The following values of bulk modulus, phonon-limited electron mobility at 300 K and transverse speed of sound for 9 crystals of four elements are calculated, not measured. The calculations used PBEsol as implemented in Quantum ESPRESSO. The mobility also draws on other calculations: HSE06 bands from VASP, and GGA electron–phonon couplings from Quantum ESPRESSO.

| crystal | structure | bulk modulus (GPa) | electron mobility at 300 K (cm²/(V s)) | transverse speed of sound (km/s) |
|---|---|---|---|---|
| Al2GaBN4 | I-42m | 230.45 | 630.8 | 5.89 |
| ScAl2GaN4 | R3m | 239.30 | 159.5 | 5.67 |
| ScAl2InN4 | R-3m | 223.51 | 212.0 | 5.16 |
| YSc2InN4 | P2/m | 190.40 | 398.8 | 4.61 |
| YScIn2N4 | R3m | 183.12 | 197.4 | 3.94 |
| AlBSbP | P3m1 | 90.95 | 637.3 | 3.78 |
| InBSbP | P3m1 | 77.39 | 388.3 | 2.97 |
| InBSbP | R3m | 76.98 | 283.3 | 2.94 |
| MgCdSeS | R3m | 54.25 | 288.9 | 2.00 |

In this table there is no clear relation between the phonon-limited electron mobility at 300 K and the bulk modulus. Al2GaBN4 and AlBSbP have almost the same phonon-limited electron mobility at 300 K (630.8 cm²/(V s) and 637.3 cm²/(V s)) but clearly different values of bulk modulus (230.45 GPa and 90.95 GPa).